Densities of states near the Fermi level of crystals of space group P-3m1

Values for densities of states near the Fermi level of 12 crystals of space group P-3m1 come from vdW-DF-cx calculations run in SIESTA 5.4.2. All structures had been relaxed with PBEsol before these runs. The mean atomic mass column is taken from the formula, not calculated.

| crystal | mean atomic mass (u) | DOS within 0.2 eV of the Fermi level (states/eV per atom) |
|---|---|---|
| Al3Cu2 | 41.61 | 0.258 |
| TiNb2CN2 | 45.62 | 0.416 |
| Hf5MoC4 | 103.64 | 0.374 |
| Al3Pd2 | 58.76 | 0.236 |
| PtIr | 193.65 | 1.475 |
| TiTa2CN2 | 74.97 | 0.395 |
| Hf2TiCN2 | 74.15 | 0.329 |
| In3Ag2 | 112.04 | 0.384 |
| CoIr | 125.58 | 1.040 |
| Al3Ni2 | 39.67 | 0.258 |
| Zr2HfN3 | 67.16 | 0.293 |
| PdIr | 149.32 | 1.547 |

The density of states near the Fermi level ranges from 0.236 states/eV per atom for Al3Pd2 to 1.547 states/eV per atom for PdIr. Where the mean atomic mass is higher, the density of states near the Fermi level is mostly higher as well. Hf5MoC4 breaks the pattern relative to TiNb2CN2, with a higher mean atomic mass (103.64 u vs 45.62 u) but a lower density of states near the Fermi level (0.374 states/eV per atom vs 0.416 states/eV per atom). The 3 crystals that contain iridium have a mean density of states near the Fermi level of 1.354 states/eV per atom, the others 0.327 states/eV per atom.